This memo reports density of states near the Fermi level and work function for 6 films with (110) faces. All values come from PBEsol calculations in GPAW with local orbitals. The structures are relaxed with r2SCAN first and then used as they are.

```
crystal        crystal structure    film  DOS within 0.2 eV of the Fermi level (states/eV per atom)  work function (eV)
ScS(110)               rock salt   9.1 Å                                                       0.73                 3.1
MnPt(110)                 P4/mmm  10.1 Å                                                       0.60                 4.7
TiAu4(110)                  I4/m  13.7 Å                                                       0.58                 4.9
GaSnTe2(110)              P4/mmm   6.1 Å                                                       0.48                 4.4
TaO2(110)               I4_1/amd   4.3 Å                                                       0.37                 3.4
LiMgPdSn(110)              F-43m   9.1 Å                                                       0.33                 3.6
```

TiAu4(110) tops the table in work function with 4.9 eV. ScS(110) sits at the bottom with 3.1 eV. These results do not tie the work function to the density of states near the Fermi level in any consistent way.